For 10 crystals with the cubic perovskite structure, the table gives density of states near the Fermi level and lattice parameter a as calculated with r2SCAN in GPAW. Only the formula is needed for the mean atomic mass, so this column is not a calculated result.

```
crystal  mean atomic mass (u)  DOS within 0.2 eV of the Fermi level (states/eV per atom)  a (Å)
KHgBr3                   95.9                                                       0.14  5.566
TlHgBr3                 128.9                                                       0.13  5.537
SrSnSe3                  88.6                                                       0.48  5.276
LaAlSe3                  80.6                                                       0.16  4.928
LaAuO3                   76.8                                                       0.15  4.149
BaMoO3                   56.3                                                       0.39  4.043
BaIrO3                   75.5                                                       0.75  4.029
LaTiO3                   47.0                                                       0.41  3.940
LaMnO3                   48.4                                                       0.10  3.912
LaCuO3                   50.1                                                       0.22  3.850
```

As a rule, a larger lattice parameter a goes with a higher mean atomic mass in this table. Compare LaTiO3 with LaCuO3: LaTiO3 has the larger lattice parameter a, 3.940 Å against 3.850 Å, and still its mean atomic mass (47.0 u) is lower than that of LaCuO3 (50.1 u). With a lattice parameter a of 5.566 Å and 5.537 Å, KHgBr3 and TlHgBr3 are close, but their mean atomic mass differs clearly, 95.9 u against 128.9 u.